**Band gap, work function and surface energy of films that contain gallium**

The table below lists the band gap, work function and surface energy of 10 films that contain gallium, calculated with PBEsol in the unnamed plane-wave code.

| crystal | crystal structure | film | band gap (eV) | work function (eV) | surface energy (J/m²) |
|---|---|---|---|---|---|
| GaSbP2(100) | Ima2 | 9.6 Å | 0.00 | 4.9 | 0.7 |
| Ti2GaC(10-10) | P6_3/mmc | 13.2 Å | 0.00 | 3.8 | 2.8 |
| ThGa4Co(110) | Cmcm | 4.0 Å | 0.00 | 3.9 | 1.4 |
| ZnGa2Ni(10-10) | P-3m1 | 16.7 Å | 0.00 | 4.2 | 1.0 |
| GaNiPdAs(010) | Pmn2_1 | 5.6 Å | 0.00 | 5.0 | 1.4 |
| Cr2GaC(10-10) | P6_3/mmc | 7.4 Å | 0.00 | 4.0 | 2.9 |
| Sc4GaPt3(11-20) | R-3m | 6.9 Å | 0.00 | 3.7 | 1.3 |
| GaInN2(11-20) | R-3m | 4.7 Å | 0.00 | 4.8 | 1.8 |
| Ga3Pt2(0001) | P-3m1 | 5.3 Å | 0.00 | 4.6 | 1.1 |
| GaFe3(111) | Cu3Au type | 8.3 Å | 0.00 | 4.9 | 2.2 |

Within this set, the work function does not follow the surface energy in any clear way. The surface energy is highest for Cr2GaC(10-10) and lowest for GaSbP2(100), at 2.9 J/m² and 0.7 J/m² respectively.